Table of distance to the site's neighbours and change in volume per atom for point defects in crystals that contain nitrogen

The distance to the site's neighbours and change in volume per atom given here for 11 point defects in crystals that contain nitrogen are calculated values (SevenNet-0, SevenNet 0.13.0).

```
crystal     crystal structure                      defect  mean distance to neighbours (Å)  change in volume (%)
SiGe5N8                    Pm                      20% Sb                           2.0653                 4.127
Ti2N                 I4_1/amd  Mo-doped, cell of 30 atoms                           2.1439                -0.258
Al3GaInN5                 R3m  Hg-doped, cell of 40 atoms                           2.1828                -0.025
GaAl3N4                  P3m1   S-doped, cell of 32 atoms                           2.2044                 4.026
Si2GeN4                  Imma  Bi-doped, cell of 28 atoms                           2.2091                 5.340
MoN                  P6_3/mmc                    6.25% Sn                           2.2994                 1.513
ScInN2                   R-3m  Zn-doped, cell of 32 atoms                           2.3293                -1.189
Zr2Hf4C3N3                 Cm                     8.33% B                           2.3482                 0.535
ZrHf3C3N                  R3m   B-doped, cell of 32 atoms                           2.3597                 0.666
ZrN                 rock salt                    12.5% Ru                           2.4569                 0.678
YIn3N4                  Pm-3m  Si-doped, cell of 32 atoms                           2.5650                 3.691
```

Si-doped YIn3N4 has the largest distance to the site's neighbours of all entries, 2.5650 Å, while SiGe5N8 with 20% Sb has the smallest distance to the site's neighbours, 2.0653 Å. Sorting the crystals by change in volume per atom does not produce any clear ordering in distance to the site's neighbours.